The following table summarizes the defect formation energy, maximum shift of a host atom and outward shift of the neighbours calculated for 7 oxygen vacancies, where every calculation used MACE-MPA-0 in MACE 0.3.16.

| crystal | crystal structure | defect | defect formation energy (eV) | max. shift of a host atom (Å) | mean outward shift of neighbours (Å) |
|---|---|---|---|---|---|
| TaNbAl2N4O2 | P1 | O vacancy (next to 1 Al and 1 Ta), cell of 29 atoms | 6.3 | 0.21 | -0.200 |
| LaAlO3 | Imma | O vacancy (site 2 of 2), cell of 39 atoms | 6.2 | 0.13 | 0.130 |
| LaYO3 | C2/m | O vacancy (site 1 of 3), cell of 29 atoms | 6.0 | 0.22 | 0.145 |
| Mg2ZnO3 | Immm | O vacancy (site 2 of 2), +1.5% biaxial strain in the (001) plane, cell of 29 atoms | 5.9 | 0.43 | -0.049 |
| Zr2SiGeO8 | P-4m2 | O vacancy (next to 1 Ge and 1 Zr), cell of 23 atoms | 4.4 | 0.50 | -0.333 |
| TaCuO3 | Cmcm | O vacancy (3-fold site), cell of 29 atoms | 4.2 | 1.43 | -0.725 |
| LiAg3O2 | Ibam | O vacancy, cell of 23 atoms | 2.0 | 0.30 | 0.003 |

The maximum shift of a host atom tends to decrease as the outward shift of the neighbours increases, so that crystals whose outward shift of the neighbours is larger mostly show a smaller maximum shift of a host atom. For the O vacancy in LiAg3O2 and the O vacancy in TaNbAl2N4O2 the tendency does not hold. With 0.003 Å, the outward shift of the neighbours of the O vacancy in LiAg3O2 is larger than the -0.200 Å of the O vacancy in TaNbAl2N4O2, yet its maximum shift of a host atom, 0.30 Å, is larger than 0.21 Å. All defects are neutral, and their energies refer to atoms exchanged with the pure elements.